Table of minimum direct gaps for crystals of space group P3_121

The minimum direct gaps of 8 crystals of space group P3_121 were obtained from PBE calculations run in Quantum ESPRESSO, and the results are tabulated here. Structural relaxation had been done beforehand with PBEsol. No calculation was needed for the mean atomic mass, which followed from the formula.

| crystal | minimum direct gap (eV) | mean atomic mass (u) |
|---|---|---|
| CO2 | 6.444 | 15 |
| BeF2 | 8.666 | 16 |
| AlPO4 | 5.767 | 20 |
| GaAsO4 | 3.391 | 35 |
| GeO2 | 3.532 | 35 |
| InPO4 | 3.320 | 35 |
| InAsO4 | 2.588 | 42 |
| SnO2 | 1.916 | 50 |

- Where the minimum direct gap was larger, the mean atomic mass was usually lower.
- The tendency did not hold for BeF2 and CO2. BeF2 had a minimum direct gap of 8.666 eV and a mean atomic mass of 16 u, while CO2 had 6.444 eV and 15 u, so the larger minimum direct gap came with the higher mean atomic mass.
- No crystal in the table had a minimum direct gap above that of BeF2, which was 8.666 eV, or below that of SnO2, which was 1.916 eV.